## Crystals that contain sodium: minimum direct gap, volume per atom and formation energy

Below are minimum direct gap, volume per atom and formation energy of 6 crystals that contain sodium. All values were calculated with PBE in CP2K 2026.2.

```json
[
  {"crystal": "NaCoO2", "structure": "R3m", "minimum direct gap (eV)": 0.938, "volume per atom (Å³)": 9.89, "formation energy (eV/atom)": -1.27},
  {"crystal": "Na3Li2F5", "structure": "I4/mmm", "minimum direct gap (eV)": 6.195, "volume per atom (Å³)": 11.55, "formation energy (eV/atom)": -2.76},
  {"crystal": "NaNbN2", "structure": "R-3m", "minimum direct gap (eV)": 1.299, "volume per atom (Å³)": 12.22, "formation energy (eV/atom)": -0.78},
  {"crystal": "NaLaSeO", "structure": "R3m", "minimum direct gap (eV)": 2.043, "volume per atom (Å³)": 22.66, "formation energy (eV/atom)": -2.09},
  {"crystal": "Na2ICl", "structure": "R-3m", "minimum direct gap (eV)": 3.164, "volume per atom (Å³)": 28.86, "formation energy (eV/atom)": -1.59},
  {"crystal": "Na3ScI6", "structure": "Fm-3m", "minimum direct gap (eV)": 2.138, "volume per atom (Å³)": 42.59, "formation energy (eV/atom)": -1.28}
]
```

A larger minimum direct gap generally goes with a lower formation energy here, though not in every case. One exception: the minimum direct gap of NaNbN2 is larger than that of NaCoO2, 1.299 eV against 0.938 eV, yet its formation energy, −0.78 eV/atom, is higher than −1.27 eV/atom. Formation energy spans from −2.76 eV/atom for Na3Li2F5 to −0.78 eV/atom for NaNbN2.